For 13 films with (010) faces, the work function and surface energy are given in the following table. The values were obtained from calculations with PBEsol in VASP 6.6.1.

| crystal | crystal structure | film | work function (eV) | surface energy (J/m²) |
|---|---|---|---|---|
| Hf4ZnSn(010) | C2/m | 7.3 Å | 3.8 | 2.0 |
| Hf3P2(010) | Pnma | 5.3 Å | 3.9 | 2.3 |
| TiSiGe(010) | P2_1/c | 9.8 Å | 4.0 | 2.1 |
| LaPt2SiGe(010) | Pmm2 | 15.1 Å | 4.1 | 1.2 |
| ZrGe2(010) | Cmcm | 7.4 Å | 4.1 | 1.4 |
| NiPdSi2(010) | Pmc2_1 | 5.8 Å | 4.3 | 2.0 |
| TiGe2(010) | Fddd | 10.7 Å | 4.6 | 1.6 |
| NiPtGe2(010) | P2_1/c | 11.9 Å | 4.7 | 1.2 |
| Al2Fe3Si3(010) | P-1 | 11.8 Å | 4.8 | 2.1 |
| Al2GaSb3(010) | Cm | 6.5 Å | 4.8 | 0.6 |
| NiPdSi(010) | Amm2 | 11.2 Å | 5.0 | 1.8 |
| RuWO5(010) | Amm2 | 5.9 Å | 5.0 | 1.1 |
| CoB(010) | Pnma | 7.6 Å | 5.5 | 3.5 |

The smallest work function in this set, 3.8 eV, belongs to Hf4ZnSn(010), and the largest work function, 5.5 eV, belongs to CoB(010). In this table, work function and surface energy are not related in any clear way.